This table holds calculated mean nearest-neighbour distance and surface energy for 14 films that contain oxygen. I ran the calculations in the unnamed plane-wave code at the HSE06 level.

| crystal | crystal structure | film | mean nearest-neighbour distance (Å) | surface energy (J/m²) |
|---|---|---|---|---|
| Ba4P2O(110) | Cmce | 13.0 Å | 2.81 | 0.55 |
| LaZnPO(100) | P4/nmm | 8.0 Å | 2.33 | 0.92 |
| HfO2(100) | P2_1/c | 15.1 Å | 2.05 | 1.82 |
| GaBiO3(001) | Pcca | 5.0 Å | 2.03 | 0.94 |
| AlAgO2(10-10) | P6_3/mmc | 10.0 Å | 1.93 | 0.82 |
| SrW2O6(010) | C2/m | 13.2 Å | 1.93 | 0.89 |
| BaMoO4(001) | I4_1/a | 9.5 Å | 1.92 | 0.36 |
| TiZnO3(10-11) | R-3 | 4.2 Å | 1.87 | 0.73 |
| TeO2(100) | P4_12_12 | 12.1 Å | 1.85 | 0.38 |
| MgVO3(010) | Cmcm | 15.2 Å | 1.81 | 0.81 |
| ZnMoO4(110) | P2/c | 10.8 Å | 1.81 | 0.43 |
| BiVO4(100) | I4_1/amd | 3.7 Å | 1.78 | 0.32 |
| GeO2(10-11) | P3_121 | 10.3 Å | 1.70 | 1.44 |
| BeO(101) | P4_2/mnm | 11.6 Å | 1.57 | 1.71 |

I see no clear relation between the mean nearest-neighbour distance and the surface energy in this table.